For 8 point defects in crystals that contain aluminium, the maximum gap near the Fermi level and maximum atomic spin moment were calculated with B3LYP. The program used was VASP 6.6.1. The table below shows the results. All structures had first been relaxed with PBE. The properties were then calculated with another method.

| crystal | crystal structure | defect | max. gap near the Fermi level (eV) | max. spin moment of an atom (μB) |
|---|---|---|---|---|
| Al5GaN6 | P3m1 | 5.56% C | 3.8 | 0.3 |
| Cr4AlCuS8 | F-43m | Sb-doped, cell of 28 atoms | 0.9 | 3.1 |
| AlP | wurtzite | Ge-doped, cell of 36 atoms | 1.9 | 0.2 |
| AlGaIn2O6 | P-6m2 | Cd-doped, cell of 30 atoms | 2.6 | 0.1 |
| AlAs | zinc blende | Al vacancy, cell of 53 atoms | 1.3 | 0.3 |
| LiAlS2 | P3m1 | Li vacancy, cell of 35 atoms | 1.7 | 0.2 |
| Al3B3AsP5 | Pmm2 | P vacancy (site 2 of 3), cell of 23 atoms | 0.4 | 0.1 |
| ScAl2InN4 | R3m | C-doped, cell of 32 atoms | 1.6 | 0.3 |

Among these crystals, the maximum gap near the Fermi level ranges from 0.4 eV for the P vacancy in Al3B3AsP5 to 3.8 eV for Al5GaN6 with 5.56% C. For these crystals, the maximum gap near the Fermi level and the maximum atomic spin moment are not related in any obvious way.